Worked example: density and minimum direct gap of crystals of two elements

In the table that follows, each of 16 crystals of two elements is listed with its density and minimum direct gap, as calculated in VASP 6.6.1 with MS-B86bl.

```
crystal    structure  density (g/cm³)  minimum direct gap (eV)
HfO2            Pnma             11.7                     3.69
HfO2        P4_2/nmc             10.4                     5.07
GeN2            Pa-3              6.5                     3.14
TeO3            R-3c              6.0                     1.46
CdTe             R3m              5.6                     0.87
BaSe       CsCl type              5.6                     1.86
ZnTe     zinc blende              5.5                     1.35
ZnO         P4_2/mnm              5.3                     0.89
CdBr2       fluorite              5.2                     1.55
SrSe       CsCl type              4.9                     1.84
BaBr2       fluorite              4.1                     5.41
CaSe       CsCl type              4.0                     1.26
SiGe            P3m1              3.9                     1.08
CaBr2       fluorite              3.5                     4.60
BeO      zinc blende              3.0                     7.85
BeO         P4_2/mnm              2.8                     7.58
```

Sorting the crystals by minimum direct gap leaves the density scattered, so within this table the two are not clearly related. Along CaSe 4.0 g/cm³, SrSe 4.9 g/cm³, BaSe 5.6 g/cm³, where only one element is exchanged for its heavier neighbour in the same group, the density goes up each time. The density is highest for HfO2 (Pnma), at 11.7 g/cm³, and lowest for BeO (P4_2/mnm), at 2.8 g/cm³.